Below: band gaps for 12 crystals that contain selenium, as calculated with PBE in FLEUR. Structures used here came from an earlier relaxation with PBE+D3(BJ). Unlike the other columns, the mean atomic mass followed directly from the formula.

| crystal | structure | mean atomic mass (u) | band gap (eV) |
|---|---|---|---|
| WMo3Se8 | P-6m2 | 92.0 | 0.75 |
| Sn2SeS3 | P3m1 | 68.8 | 0.62 |
| W2Mo2Se5S3 | P3m1 | 87.6 | 0.56 |
| Mo2SeS3 | P-3m1 | 61.2 | 0.54 |
| In2SeS | P-6m2 | 85.2 | 0.53 |
| In2SeS | R3m | 85.2 | 0.50 |
| Hf3SeS5 | P3m1 | 86.1 | 0.42 |
| HfSnSe4 | P-3m1 | 102.2 | 0.28 |
| ZrSeS | P-3m1 | 67.4 | 0.00 |
| ReWSeS3 | P3m1 | 90.9 | 0.00 |
| VMoSe3S | P3m1 | 69.3 | 0.00 |
| HfTaSe4 | P2/m | 112.6 | 0.00 |

The band gap and the mean atomic mass did not follow each other in any clear way here. The band gap of Mo2SeS3 (0.54 eV) was close to that of In2SeS (P-6m2) (0.53 eV). Their mean atomic mass still differed clearly, at 61.2 u against 85.2 u.